### Distance to the site's neighbours, change in volume per atom and substitution energy across point defects in crystals that contain nitrogen

This table holds calculated values of distance to the site's neighbours, change in volume per atom and substitution energy for 8 point defects in crystals that contain nitrogen. The calculations used PET-MAD-S 1.6 and were run in UPET.

```
crystal    crystal structure                      defect  mean distance to neighbours (Å)  change in volume (%)  substitution energy (eV)
AlN                 P6_3/mmc  Ga-doped, cell of 32 atoms                           2.0175                   0.8                     2.338
Sc5AlN6                 C2/m  Ti-doped, cell of 24 atoms                           2.1381                  -1.5                     0.337
HfTi3N4                 R-3m  Zr-doped, cell of 32 atoms                           2.2127                   1.8                     0.326
TaNb2CN2                P3m1   B-doped, cell of 24 atoms                           2.2667                   0.9                     1.022
Sc2GaN3               Cmc2_1  Cd-doped, cell of 36 atoms                           2.3261                   1.0                     5.348
TiTaNb2N4               P3m1  Sb-doped, cell of 32 atoms                           2.3309                   2.3                     6.416
ScInN2                  Pmm2  Pb-doped, cell of 24 atoms                           2.3447                   1.7                     2.053
InN              zinc blende   S-doped, cell of 32 atoms                           2.5006                   2.8                    -1.211
```

Crystals with a larger change in volume per atom mostly have a larger distance to the site's neighbours as well. Compare Zr-doped HfTi3N4 and Cd-doped Sc2GaN3: the change in volume per atom is 1.8 % for Zr-doped HfTi3N4 and 1.0 % for Cd-doped Sc2GaN3, while the distance to the site's neighbours is 2.2127 Å and 2.3261 Å. Against the tendency, the distance to the site's neighbours of Zr-doped HfTi3N4 is smaller.

The pure elements serve as the source and sink of atoms for the defect energies, and the defects carry no charge.